## Calculated volume per atom and linear thermal expansion coefficient at 300 K for crystals that contain lead

The numbers below are calculated, not measured. They give volume per atom and linear thermal expansion coefficient at 300 K for 7 crystals that contain lead, from PBEsol runs in Quantum ESPRESSO 7.5.

| crystal | volume per atom (Å³) | linear thermal expansion at 300 K (×10⁻⁶/K) |
|---|---|---|
| CaPbF4 (P4/mmm) | 15.127 | 22.0 |
| YPd2Pb (Heusler) | 19.467 | 20.0 |
| LaPbS2 (P4/mmm) | 25.272 | 14.8 |
| PbCl2 (fluorite) | 27.609 | 31.0 |
| YPb3 (Cu3Au type) | 27.704 | 19.7 |
| SrPb3Se4 (Pm-3m) | 28.764 | 21.0 |
| CaPbTe2 (P4/mmm) | 32.514 | 22.4 |

In this set, linear thermal expansion coefficient at 300 K and volume per atom look unrelated. The volume per atom is almost equal for PbCl2 (27.609 Å³) and YPb3 (27.704 Å³). The linear thermal expansion coefficient at 300 K is not. It is 31.0 ×10⁻⁶/K for PbCl2 and 19.7 ×10⁻⁶/K for YPb3. For linear thermal expansion coefficient at 300 K, PbCl2 is at the top with 31.0 ×10⁻⁶/K. LaPbS2 is at the bottom with 14.8 ×10⁻⁶/K.